Comparing band gap, density and volume per atom in crystals that contain selenium

The table below lists the band gap, density and volume per atom of 18 crystals that contain selenium. All values were calculated with r2SCAN+D3(BJ)-ATM in the unnamed code.

```
crystal	band gap (eV)	density (g/cm³)	volume per atom (Å³)
YbSe (rock salt)	0.000	8.6	24.28
Ta2SeS (P-6m2)	0.000	12.1	16.24
HgSe (zinc blende)	0.000	8.0	29.19
W2Se3O3 (Cmm2)	0.000	5.2	26.15
NbMoSe4 (Pmma)	0.000	6.5	21.50
Nb2Se3 (P2_1/m)	0.000	6.9	20.26
InAgSe2 (I-42d)	0.408	5.7	27.72
BaAg2GeSe4 (I222)	0.534	5.8	26.53
Ga2Cu2Se3S (C2)	0.792	5.4	20.71
WSeS (P-6m2)	0.840	8.4	19.45
GaAgSe2 (I-42d)	0.876	5.7	24.55
GaInSe2 (P-6m2)	1.037	5.2	27.22
CdSe (zinc blende)	1.067	5.6	28.48
Cd4SeS3 (P3m1)	1.248	5.0	25.92
Ga4TeSe2S (Cm)	1.305	4.9	25.46
Al2GaInTeSe3 (Cm)	1.472	4.5	27.71
TeSeO6 (R-3)	1.603	6.1	10.35
MgZn3Se4 (Cm)	2.155	4.8	23.33
```

In this table, a larger band gap mostly comes with a lower density. We should read this as a tendency, since not every pair of crystals follows it. WSeS does not follow this pattern. Its band gap of 0.840 eV is larger than the 0.000 eV of W2Se3O3, yet its density, 8.4 g/cm³, is higher than that of W2Se3O3 (5.2 g/cm³). On average, the band gap is 1.460 eV for the 3 crystals that contain tellurium and 0.597 eV for all the others. These results say nothing about whether each crystal can be made in practice. A few of them exist only on paper.